# Films that contain silver: work function, density of states near the Fermi level and surface energy

For 18 films that contain silver, the table gives the work function, density of states near the Fermi level and surface energy as obtained from PBEsol calculations carried out with GPAW.

```
crystal          crystal structure    film  work function (eV)  DOS within 0.2 eV of the Fermi level (states/eV per atom)  surface energy (J/m²)
NiAg(110)                CsCl type  17.0 Å                 4.8                                                       1.34                   1.48
Ti2ZnAg(110)                P4/mmm   4.0 Å                 4.0                                                       1.26                   1.72
CoAg(11-20)                WC type   8.0 Å                 4.3                                                       1.06                   1.26
LaMgAg2(110)               Heusler  10.1 Å                 2.8                                                       0.79                   0.86
Ti2AlCo4Ag(100)               Cmmm   6.0 Å                 4.6                                                       0.67                   2.48
Ca2AgGe(010)                  Amm2   3.9 Å                 2.4                                                       0.63                   0.73
CaAg(100)                     Cmcm   8.1 Å                 2.9                                                       0.59                   0.76
ScAlAg2(110)               Heusler   9.2 Å                 4.1                                                       0.54                   1.37
CaZnAg(001)                   C2/m  15.9 Å                 3.0                                                       0.52                   0.70
Li3Ag(0001)               P6_3/mmc   4.6 Å                 3.4                                                       0.50                   0.71
Li2InAg(110)                 F-43m   6.9 Å                 3.8                                                       0.44                   0.87
Li6ZnAg(10-10)                R-3m   6.5 Å                 2.9                                                       0.41                   0.71
Al5NiAg2(110)                 Pmm2  11.6 Å                 4.3                                                       0.38                   0.80
AlAg(10-10)                   R-3m   5.9 Å                 4.4                                                       0.36                   1.00
AlCuAg2(010)                    Cm   5.9 Å                 4.4                                                       0.27                   1.35
YAgSi(10-10)                 P-62m  18.0 Å                 3.0                                                       0.24                   1.68
BaAg2As2(100)               I4/mmm   9.0 Å                 3.5                                                       0.24                   0.76
Li2AgP(0001)              P6_3/mmc   7.6 Å                 2.0                                                       0.09                   0.48
```

The surface energy and the work function go roughly hand in hand: a higher surface energy usually comes with a larger work function. An exception is found in YAgSi(10-10) and Al5NiAg2(110), where the crystal with the higher surface energy, YAgSi(10-10) (1.68 J/m² against 0.80 J/m²), has the smaller work function, 3.0 eV against 4.3 eV. The largest work function in the table belongs to NiAg(110) (4.8 eV), the smallest to Li2AgP(0001) (2.0 eV).